# Calculated surface energy and mean nearest-neighbour distance of films with (110) faces that contain molybdenum

Calculations with PET-OMat-S in UPET 0.3.1 gave the surface energy and mean nearest-neighbour distance shown below for 12 films with (110) faces that contain molybdenum.

| crystal | crystal structure | film | surface energy (J/m²) | mean nearest-neighbour distance (Å) |
|---|---|---|---|---|
| NiMoO4(110) | Cmcm | 4.7 Å | 0.6 | 1.839 |
| TiMoN(110) | Imma | 5.9 Å | 2.4 | 1.980 |
| NbCr2MoN2(110) | P4mm | 4.2 Å | 1.6 | 2.006 |
| MoN(110) | I4/mmm | 8.0 Å | 1.7 | 2.006 |
| WMoSi4(110) | P4/mmm | 4.5 Å | 2.0 | 2.523 |
| WMo3(110) | P4/mmm | 4.4 Å | 2.7 | 2.566 |
| TiMo6(110) | C2/m | 8.6 Å | 2.9 | 2.583 |
| WMo(110) | Cmme | 6.4 Å | 3.2 | 2.601 |
| Mo(110) | bcc | 8.8 Å | 2.8 | 2.651 |
| WMo2(110) | I4/mmm | 11.1 Å | 2.9 | 2.675 |
| Nb2Mo3(110) | C2/m | 12.7 Å | 2.7 | 2.692 |
| NbMo(110) | CsCl type | 6.8 Å | 2.6 | 2.739 |

The extremes of surface energy are 3.2 J/m² for WMo(110) and 0.6 J/m² for NiMoO4(110). Sorting by surface energy shows a tendency: a higher surface energy is usually paired with a larger mean nearest-neighbour distance. TiMo6(110) departs from the tendency relative to NbMo(110): a higher surface energy (2.9 J/m² against 2.6 J/m²) with a smaller mean nearest-neighbour distance (2.583 Å against 2.739 Å). Another deviation occurs between WMo(110) and Nb2Mo3(110). The surface energy is higher for WMo(110) (3.2 J/m²) than for Nb2Mo3(110) (2.7 J/m²), whereas the mean nearest-neighbour distance is smaller for WMo(110) (2.601 Å) than for Nb2Mo3(110) (2.692 Å).